The table lists the formation energy, mean nearest-neighbour distance and band gap of 8 crystals that contain yttrium, which we calculate with MS-B86bl in VASP.

| crystal | formation energy (eV/atom) | mean nearest-neighbour distance (Å) | band gap (eV) |
|---|---|---|---|
| Y6Al2C (Fm-3m) | -0.3622 | 2.63 | 0.0 |
| Y6Al2N (Fm-3m) | -0.5582 | 2.59 | 0.0 |
| Y6Al2O (Fm-3m) | -0.7894 | 2.60 | 0.0 |
| YGe (Cmcm) | -0.9515 | 2.82 | 0.0 |
| YInCO (P6_3mc) | -1.1094 | 2.24 | 1.2 |
| YGaCO (P6_3mc) | -1.3227 | 2.07 | 1.8 |
| YAlCO (P6_3mc) | -1.6622 | 2.01 | 1.6 |
| YScCO (P6_3mc) | -1.8092 | 2.19 | 1.5 |

Of all crystals listed, Y6Al2C shows the highest formation energy, at -0.3622 eV/atom, while YScCO shows the lowest, at -1.8092 eV/atom. In most cases, the crystal with the larger band gap has the lower formation energy. YGaCO departs from this trend: its band gap is larger than that of YScCO (1.8 eV against 1.5 eV), yet its formation energy is higher (-1.3227 eV/atom against -1.8092 eV/atom).